# The band gaps of crystals that contain bromine

The table below gives the band gaps of 12 crystals that contain bromine, calculated with PBEsol in CP2K 2026.2. Before these calculations, the crystal structures were relaxed with r2SCAN. Unlike the other values, the mean atomic mass is fixed by the formula and was not calculated.

```
crystal      structure  mean atomic mass (u)  band gap (eV)
K3BrO            Pm-3m                    43            0.8
LiAuBr2           R-3m                    91            0.6
K2BrCl              Cm                    48            4.5
Li3YBr6          Fm-3m                    59            2.9
Na3YBr6          Fm-3m                    64            3.0
K2BrCl            C2/m                    48            4.5
K2BrCl            R-3m                    48            4.5
Cs2SnBr3Cl3        R3m                    81            1.8
CuAuBr2           R-3m                   105            0.0
Rb3BrO           Pm-3m                    70            0.3
CsLuBr2Cl2         R3m                    90            4.2
AgAuBr2           R-3m                   116            0.0
```

The mean atomic masses and band gaps broadly run in opposite directions: crystals with a higher mean atomic mass mostly show a smaller band gap. The tendency does not hold for CsLuBr2Cl2 and K3BrO. Here the crystal with the higher mean atomic mass, CsLuBr2Cl2 (90 u against 43 u), has the larger band gap (4.2 eV against 0.8 eV).